**Crystals that contain zirconium and their densities of states near the Fermi level**

VASP 6.6.1 calculations with LDA supplied the densities of states near the Fermi level of the 12 crystals that contain zirconium tabulated below. The geometries used here come from an earlier relaxation with PBEsol. Unlike the other columns, the mean atomic mass requires no calculation beyond the formula.

```
crystal     structure  mean atomic mass (u)  DOS within 0.2 eV of the Fermi level (states/eV per atom)
ZrAuSiAs       P4/nmm                    98                                                      0.220
ZrSi2            Cmcm                    49                                                      0.223
ZrGe             Pnma                    82                                                      0.232
ZrTiSi2        Pmn2_1                    49                                                      0.295
ZrTiSi3Ge          C2                    49                                                      0.360
ZrW3N4           C2/m                    87                                                      0.488
ZrPtSi2Ge2         C2                    81                                                      0.512
ZrV2SnH2         Pmm2                    52                                                      0.582
ZrNbMo2N4        Cmmm                    54                                                      0.591
ZrCu             Cmcm                    77                                                      0.932
ZrCu             R-3m                    77                                                      1.047
Zr3Nb3SnSb         R3                    99                                                      1.376
```

Between ZrAuSiAs, at 0.220 states/eV per atom, and Zr3Nb3SnSb, at 1.376 states/eV per atom, lie all other densities of states near the Fermi level of the table. In this set, the density of states near the Fermi level does not follow the mean atomic mass in any recognizable way. ZrAuSiAs and Zr3Nb3SnSb have nearly the same mean atomic mass, 98 u and 99 u, but clearly different densities of states near the Fermi level, 0.220 states/eV per atom and 1.376 states/eV per atom. Averaged over the 5 crystals that contain silicon, the density of states near the Fermi level is 0.322 states/eV per atom, against 0.750 states/eV per atom for the rest. Whether each of these crystals can actually be made is not shown by such calculations. Some of them exist only on paper.